### Exercise: density, maximum zone-centre phonon frequency without LO shift, minimum optical phonon frequency and band gap of crystals that contain sodium

The table lists 6 crystals that contain sodium together with their density, maximum zone-centre phonon frequency without LO shift, minimum optical phonon frequency and band gap. All values were calculated with PBEsol in GPAW.

```
crystal    structure  density (g/cm³)  max. phonon at Γ, no LO shift (cm⁻¹)  min. optical phonon at Γ (cm⁻¹)  band gap (eV)
Na3LiS4        P-6m2              2.1                                 466.6                            -48.1           1.05
KNa2P        Heusler              2.1                                 168.2                            126.0           0.99
NaAs          P4/mmm              4.1                                 220.7                            136.6           0.00
NaInSe2       I4/mcm              5.0                                 236.2                             54.7           1.25
Cs2NaAlF6      Fm-3m              4.5                                 530.7                             83.4           6.98
Na2HgSn        F-43m              6.5                                 179.3                             77.0           0.00
```

There is a general trend between the band gap and the maximum zone-centre phonon frequency without LO shift. It is not strict, but a larger band gap mostly means a higher maximum zone-centre phonon frequency without LO shift. An example against the trend is KNa2P compared with NaAs. With 0.99 eV against 0.00 eV, KNa2P has the larger band gap. Its maximum zone-centre phonon frequency without LO shift, however, is lower: 168.2 cm⁻¹ against 220.7 cm⁻¹. Look at the signs of the phonon frequencies in the table. A negative value marks an imaginary frequency. Such a frequency tells us that this form of the structure is not stable.